The following data cover 8 crystals that contain hafnium. Their minimum direct gaps were calculated with PBE0, using the unnamed plane-wave code. Each structure had first been relaxed with PBEsol. Unlike the other values, the mean atomic mass is fixed by the formula and was not calculated.

```
crystal,structure,mean atomic mass (u),minimum direct gap (eV)
Lu2Hf2O7,Fd-3m,74.4,4.903
Hf2TiO6,Immm,55.6,4.032
HfSiSn2O8,P3m1,47.7,5.394
BaHfAl2O6,R32,46.6,5.579
HfSiO4,P2_1,45.1,7.058
Na2HfZnO4,C2/m,44.2,5.801
Hf3TiO8,Amm2,59.3,5.266
SrSc2HfO6,R32,45.2,5.201
```

The largest minimum direct gap in the table belongs to HfSiO4, at 7.058 eV, and the smallest to Hf2TiO6, at 4.032 eV. On the whole, a higher mean atomic mass goes with a smaller minimum direct gap.

HfSiSn2O8 is an exception: its mean atomic mass is higher than that of SrSc2HfO6 (47.7 u against 45.2 u), yet its minimum direct gap is larger (5.394 eV against 5.201 eV). Compare HfSiO4 and SrSc2HfO6: the mean atomic mass differs little (45.1 u against 45.2 u), while the minimum direct gap differs markedly (7.058 eV against 5.201 eV).